This table holds the isotopically pure lattice thermal conductivity at 300 K and mean nearest-neighbour distance of 12 crystals that contain beryllium, calculated with PET-OMat-S+D3(BJ) in UPET 0.3.1.

| crystal | lattice thermal conductivity at 300 K, single isotopes (W/(m K)) | mean nearest-neighbour distance (Å) |
|---|---|---|
| Zn2BeS3 (P3m1) | 23.58 | 2.2048 |
| BeCdSe2 (P-4m2) | 10.60 | 2.3545 |
| Zn2BeS3 (R3m) | 23.16 | 2.2052 |
| NaBeBi (P6_3/mmc) | 5.19 | 2.7467 |
| Zn2BeSe2S (Imm2) | 15.19 | 2.2938 |
| BeCd3Se4 (P-43m) | 5.04 | 2.4018 |
| Be3CdSe4 (P-43m) | 12.76 | 2.3011 |
| NaBeAs (P6_3/mmc) | 11.88 | 2.4847 |
| NaBeP (P6_3/mmc) | 16.92 | 2.3976 |
| Zn2BeTeSe2 (P3m1) | 19.27 | 2.3637 |
| Zn3BeSeS3 (R3m) | 18.39 | 2.2150 |
| BeSe (zinc blende) | 325.42 | 2.2126 |

- Of all entries, BeSe comes out with the highest isotopically pure lattice thermal conductivity at 300 K (325.42 W/(m K)). The lowest isotopically pure lattice thermal conductivity at 300 K is that of BeCd3Se4, at 5.04 W/(m K).
- As a rule in this table, a larger mean nearest-neighbour distance goes together with a lower isotopically pure lattice thermal conductivity at 300 K.
- An exception is Zn2BeTeSe2: its mean nearest-neighbour distance is larger than that of Zn2BeSe2S (2.3637 Å against 2.2938 Å), yet its isotopically pure lattice thermal conductivity at 300 K is higher (19.27 W/(m K) against 15.19 W/(m K)).
- I see the same break in the pattern for NaBeP compared with BeCdSe2. NaBeP has a larger mean nearest-neighbour distance, 2.3976 Å to 2.3545 Å, while its isotopically pure lattice thermal conductivity at 300 K (16.92 W/(m K)) is higher than that of BeCdSe2 (10.60 W/(m K)).
- Zn2BeS3 (R3m) and BeSe have nearly the same mean nearest-neighbour distance (2.2052 Å and 2.2126 Å) but clearly different isotopically pure lattice thermal conductivities at 300 K: 23.16 W/(m K) and 325.42 W/(m K).

Whether every crystal here can actually be made is not something these calculations show. Some are only known on paper.